### Calculated lattice parameter c, band gap and volume per atom for crystals with the rutile structure

The table below lists the lattice parameter c, band gap and volume per atom of 14 crystals with the rutile structure, as calculated with PW91 in SIESTA 5.4.2. The mean atomic mass is not a result of the calculations. It follows directly from the chemical formula. With PW91, calculated band gaps usually come out smaller than the measured values.

```
crystal,mean atomic mass (u),c (Å),band gap (eV),volume per atom (Å³)
CaF2,26.02,3.6031,6.80,16.15
MgF2,20.77,3.1315,6.60,11.59
SiO2,20.03,2.7095,4.82,8.10
MgCl2,31.74,3.7814,4.34,22.89
HfO2,70.16,3.2359,3.79,12.74
TiO2,26.62,2.9707,1.79,10.65
MnF2,30.98,3.3619,1.47,13.28
GeO2,34.88,2.9487,0.56,9.99
NbO2,41.63,2.9265,0.00,12.00
PdO2,46.14,3.2149,0.00,11.14
WO2,71.95,2.7094,0.00,11.30
TaO2,70.98,2.8870,0.00,11.95
OsO2,74.08,3.2141,0.00,10.90
MnO2,28.98,2.8878,0.00,9.51
```

HfO2 (mean atomic mass 70.16 u, band gap 3.79 eV) and TaO2 (mean atomic mass 70.98 u, band gap 0.00 eV) agree closely in the first property and differ clearly in the second. The mean atomic mass and the band gap tend to move in opposite directions: where the mean atomic mass is higher, the band gap is usually smaller.

Not every pair follows this pattern. For HfO2 the mean atomic mass is 70.16 u and for MnO2 it is 28.98 u, so HfO2 has the higher mean atomic mass, yet the band gap of HfO2, 3.79 eV, is larger than the 0.00 eV of MnO2. Averaged over the 10 crystals that contain oxygen, the band gap is 1.10 eV. For the remaining crystals the mean is 4.80 eV.